# Calculated distance to the site's neighbours, maximum gap near the Fermi level and change in volume per atom of point defects in crystals that contain magnesium

We calculated the distance to the site's neighbours, maximum gap near the Fermi level and change in volume per atom for 7 point defects in crystals that contain magnesium with LDA in the unnamed plane-wave code, and the results are listed below.

```
crystal,crystal structure,defect,mean distance to neighbours (Å),max. gap near the Fermi level (eV),change in volume (%)
MgSiO3,R-3,"Au-doped, cell of 70 atoms",2.23,3.5,1.66
MgO,rock salt,3.7% Au,2.24,2.0,2.07
Mg6CdO7,R-3m,4.76% Cl,2.36,2.3,5.04
Mg2SeS,C2/m,"Br-doped, −2.4% biaxial strain in the (11-20) plane, cell of 36 atoms",2.77,1.7,1.42
Mg2ZnCd2HgTe6,C2,25% In,2.87,0.7,1.49
Mg5CdTe6,C2,"Sb-doped, cell of 36 atoms",3.01,0.4,1.18
KMgP,Cmme,"Ba-doped, −4.5% biaxial strain in the (110) plane, cell of 24 atoms",3.48,1.5,0.24
```

There is a tendency here: a larger distance to the site's neighbours usually goes along with a smaller maximum gap near the Fermi level. Mg6CdO7 with 4.76% Cl and MgO with 3.7% Au go against this. With 2.36 Å, Mg6CdO7 with 4.76% Cl has the larger distance to the site's neighbours (for MgO with 3.7% Au it is 2.24 Å), but the maximum gap near the Fermi level of Mg6CdO7 with 4.76% Cl, 2.3 eV, is larger than that of MgO with 3.7% Au, 2.0 eV. The distance to the site's neighbours runs from 2.23 Å for Au-doped MgSiO3 up to 3.48 Å for Ba-doped KMgP.